### Calculated volume per atom and maximum atomic spin moment of crystals of space group Cmcm that contain oxygen

This exercise uses calculated data for 12 crystals of space group Cmcm that contain oxygen. The table gives volume per atom and maximum atomic spin moment, obtained with PBE+U in VASP 6.6.1. The mean atomic mass is not a calculated result. It follows directly from the chemical formula.

| crystal | volume per atom (Å³) | max. spin moment of an atom (μB) | mean atomic mass (u) |
|---|---|---|---|
| CsNaMnO3 | 15.8 | 3.00 | 43.14 |
| Sr4CrCuO6 | 15.6 | 3.17 | 46.83 |
| VInO4 | 14.3 | 0.00 | 38.29 |
| La2YMn2O7 | 13.8 | 4.25 | 49.05 |
| MnCuHgO4 | 13.7 | 3.57 | 54.72 |
| Hf2CoO5 | 13.5 | 2.73 | 61.99 |
| VCoHgO4 | 13.0 | 2.74 | 53.49 |
| LiVMnO4 | 11.8 | 4.59 | 25.26 |
| VZnNiO4 | 11.7 | 1.79 | 34.14 |
| VFe2O5 | 11.7 | 4.29 | 30.33 |
| LiVPO4 | 10.5 | 2.71 | 21.84 |
| LiVSiO4 | 10.1 | 1.90 | 21.42 |

Now we compare the volume per atom with the maximum atomic spin moment. In this table, no clear relation between them can be seen.